# Crystals of space group P-6m2, calculated volume per atom and formation energy

Listed here are 10 crystals of space group P-6m2 with their volume per atom and formation energy. I obtained every value from rSCAN calculations run in GPAW.

```
crystal,volume per atom (Å³),formation energy (eV/atom)
AgAu2Sn,21.894,0.02
LaYBe3As4,23.084,-0.70
Cd2Cu2AsP,17.706,0.03
Ta2VN3,10.085,-1.30
VW2N3,9.658,-0.62
Au2SnBi,24.680,-0.05
Mg2Cu2AsP,16.266,-0.40
Ca2Cu2AsP,19.137,-0.95
SiGe,21.389,0.03
Ba2Cu2AsP,24.419,-0.86
```

The volume per atom ranges from 9.658 Å³ for VW2N3 to 24.680 Å³ for Au2SnBi. The volume per atom and the formation energy do not follow each other in any clear way here. Although the volume per atom of Au2SnBi (24.680 Å³) is close to that of Ba2Cu2AsP (24.419 Å³), their values of formation energy, −0.05 eV/atom and −0.86 eV/atom, are well separated.